Table of lattice parameter c and volume per atom for crystals of the CdI2 type

HSEsol calculations in the unnamed code supply the lattice parameter c and volume per atom for the 8 crystals of the CdI2 type of this table.

```
crystal  c (Å)  volume per atom (Å³)
Ti2N      4.72                  11.9
Ti2C      4.87                  12.8
Ta2C      4.91                  13.5
Hf2N      5.14                  15.2
Zr2N      5.19                  16.0
Hf2C      5.29                  16.2
BaSi2     5.30                  24.7
Zr2C      5.41                  17.0
```

Where the volume per atom is larger, the lattice parameter c is usually larger as well. BaSi2 runs against this: its volume per atom is larger than that of Zr2C (24.7 Å³ against 17.0 Å³), yet its lattice parameter c is smaller (5.30 Å against 5.41 Å). The series Ti2N 4.72 Å, Zr2N 5.19 Å, Hf2N 5.14 Å changes a single element down its group, and the lattice parameter c changes direction along the way.